# Calculated surface energy and mean nearest-neighbour distance of films that contain sulfur

Calculated values of surface energy and mean nearest-neighbour distance are given below for 12 films that contain sulfur. All were obtained with SevenNet-l3i5 using SevenNet.

| crystal | crystal structure | film | surface energy (J/m²) | mean nearest-neighbour distance (Å) |
|---|---|---|---|---|
| CuS2(001) | Pa-3 | 5.8 Å | 0.125 | 2.1625 |
| FeTeS(100) | Pmn2_1 | 5.4 Å | 0.648 | 2.2499 |
| BaZnSO(100) | Cmcm | 9.8 Å | 0.548 | 2.2509 |
| VS2(100) | rutile | 14.2 Å | -0.035 | 2.2745 |
| Zn2SeS(11-20) | R3m | 3.9 Å | 0.295 | 2.3087 |
| CdS(10-10) | wurtzite | 3.6 Å | 0.236 | 2.4720 |
| Mg5Te2S3(100) | I-4m2 | 4.3 Å | 0.319 | 2.4970 |
| Cd5Se4S(11-20) | R3m | 4.3 Å | 0.225 | 2.5615 |
| Cd5Te2SeS2(11-20) | R3m | 4.3 Å | 0.166 | 2.5964 |
| MgCdS2(110) | P4/mmm | 15.9 Å | 0.246 | 2.6421 |
| Pb5Se4S(100) | Immm | 4.4 Å | 0.160 | 2.8099 |
| PbS(110) | rock salt | 10.4 Å | 0.409 | 2.8684 |

For these crystals, the mean nearest-neighbour distance cannot be judged from the surface energy, as no clear trend is seen. Among the crystals listed, PbS(110) has the largest mean nearest-neighbour distance, at 2.8684 Å, and CuS2(001) the smallest, at 2.1625 Å.